## Survey of distance to the site's neighbours and change in volume per atom across point defects in crystals that contain tellurium

The following 8 point defects in crystals that contain tellurium were calculated with r2SCAN. The program was VASP. The table shows their distance to the site's neighbours and change in volume per atom.

```
crystal    crystal structure                      defect  mean distance to neighbours (Å)  change in volume (%)
HgTe             zinc blende                     12.5% I                             3.19                   3.8
MgZn2Te3                P3m1  Sb-doped, cell of 24 atoms                             3.07                   2.7
RuTe2                   Pa-3                      25% In                             2.98                   9.3
Cd2HgTe3                  Pm  In-doped, cell of 24 atoms                             2.87                   1.5
PdTe2                   Pa-3  Bi-doped, cell of 24 atoms                             2.86                   0.5
GaCuTe2                I-42d                      25% Ge                             2.76                   1.7
PdTeSe                  P3m1   C-doped, cell of 27 atoms                             2.08                  -1.3
Li2ZrTeO6                 R3  Se-doped, cell of 40 atoms                             1.82                  -1.9
```

On the whole, the change in volume per atom is larger where the distance to the site's neighbours is larger. This is a tendency, not a law. HgTe with 12.5% I is an exception. Its distance to the site's neighbours is larger than that of RuTe2 with 25% In (3.19 Å against 2.98 Å). Yet its change in volume per atom, 3.8 %, is smaller than that of RuTe2 with 25% In, 9.3 %. At the top of the range lies HgTe with 12.5% I, with a distance to the site's neighbours of 3.19 Å. At the bottom lies Se-doped Li2ZrTeO6, with 1.82 Å.